For 16 crystals of space group P3m1 we compute the mean nearest-neighbour distances with PBE+D3(BJ) in Quantum ESPRESSO 7.5. The table gives the values. Unlike the other columns, the mean atomic mass results from the formula alone.

```
crystal     mean atomic mass (u)  mean nearest-neighbour distance (Å)
Bi6Te5Se                  164.24                                 3.08
Bi6TeSe5                  148.03                                 2.96
SnBiBr                    135.86                                 3.05
BiSb5Te5Se                127.90                                 3.01
Cd2AsBr                    94.91                                 2.65
SnSbCl                     91.97                                 2.93
AlGa2B3Sb6                 77.45                                 2.36
LaLuO3                     72.38                                 2.25
GaSbP2                     63.36                                 2.43
GaSbN2                     54.87                                 2.03
AlGa2B3As6                 54.03                                 2.24
Ge4SeS7                    49.49                                 2.43
AlGa2B3P6                  32.06                                 2.19
AlBP2                      24.93                                 2.12
AlGa2B3N6                  23.57                                 1.77
AlBN2                      16.45                                 1.66
```

The mean nearest-neighbour distance is largest for Bi6Te5Se, at 3.08 Å, and smallest for AlBN2, at 1.66 Å. Crystals with a higher mean atomic mass mostly have a larger mean nearest-neighbour distance as well.

LaLuO3 departs from this tendency. Its mean atomic mass is higher than that of Ge4SeS7 (72.38 u against 49.49 u), but its mean nearest-neighbour distance is smaller (2.25 Å against 2.43 Å). GaSbN2 and AlGa2B3P6 also depart from the tendency. GaSbN2 has the higher mean atomic mass of the two, at 54.87 u against 32.06 u, yet its mean nearest-neighbour distance of 2.03 Å is smaller than the 2.19 Å of AlGa2B3P6.